The table below lists the mean nearest-neighbour distance, formation energy and minimum direct gap of 16 crystals of four elements, which I calculated with PBE in VASP. The mean atomic mass did not need a calculation and simply followed from the chemical formula.

| crystal | mean atomic mass (u) | mean nearest-neighbour distance (Å) | formation energy (eV/atom) | minimum direct gap (eV) |
|---|---|---|---|---|
| Rb3K3Ag2O2 (Pmmm) | 62 | 2.9669 | −0.57 | 0.186 |
| Al3Ga2InSb6 (C2) | 89 | 2.7050 | −0.15 | 0.360 |
| Rb6SbPTe8 (Amm2) | 105 | 3.0013 | −0.64 | 0.432 |
| CsZr2InO6 (P4/mmm) | 53 | 2.2286 | −2.35 | 0.441 |
| AlAuAsBr (R3m) | 95 | 2.4167 | −0.35 | 0.874 |
| Sc2Sb2Te5Se (Pm) | 105 | 2.8834 | −0.73 | 0.915 |
| LuGaAg2O4 (C2/m) | 66 | 2.0771 | −1.75 | 1.142 |
| Al3GaIn2N6 (P31m) | 39 | 1.9525 | −0.67 | 1.418 |
| Au2BiSbS4 (Cc) | 107 | 2.3942 | −0.19 | 1.588 |
| KLiZrS3 (Cmcm) | 39 | 2.5204 | −1.50 | 1.591 |
| Mg2Zn5SeS6 (R3m) | 46 | 2.3846 | −0.94 | 1.713 |
| Na6BrClO2 (P4/mmm) | 29 | 2.4706 | −1.44 | 1.946 |
| KLa2TaO6 (P4mm) | 59 | 2.2059 | −2.97 | 2.242 |
| TiZnBi2O6 (Amm2) | 63 | 1.9395 | −1.79 | 2.959 |
| HfSiN2O (Cm) | 50 | 1.7794 | −1.79 | 3.167 |
| Sb2AsPO8 (C2) | 40 | 1.7185 | −1.54 | 3.558 |

The smallest mean nearest-neighbour distance belonged to Sb2AsPO8 (1.7185 Å) and the largest mean nearest-neighbour distance to Rb6SbPTe8 (3.0013 Å). There was a general tendency for a larger minimum direct gap to go with a smaller mean nearest-neighbour distance. One exception was KLiZrS3: its minimum direct gap was larger than that of CsZr2InO6 (1.591 eV against 0.441 eV), yet its mean nearest-neighbour distance was larger (2.5204 Å against 2.2286 Å).